# Crystals of space group R-3m: net spin moment per atom and formation energy

Net spin moment per atom and formation energy of 7 crystals of space group R-3m, from r2SCAN calculations in the unnamed code.

```
crystal,net moment per atom (μB),formation energy (eV/atom)
NiAgO2,0.25,-0.80
BaSrMn2F12,0.38,-3.36
Cs2LiCoF6,0.40,-2.76
HfCo3,0.73,-0.12
NaCrO2,0.75,-2.28
MnFe2Ni12Pd,1.17,-0.10
FePd,1.68,-0.03
```

The highest formation energy belongs to FePd at -0.03 eV/atom, the lowest formation energy to BaSrMn2F12 at -3.36 eV/atom. Formation energy and net spin moment per atom tend to rise together in this table. An exception is NiAgO2: its formation energy is higher than that of Cs2LiCoF6 (-0.80 eV/atom against -2.76 eV/atom), yet its net spin moment per atom is smaller (0.25 μB against 0.40 μB).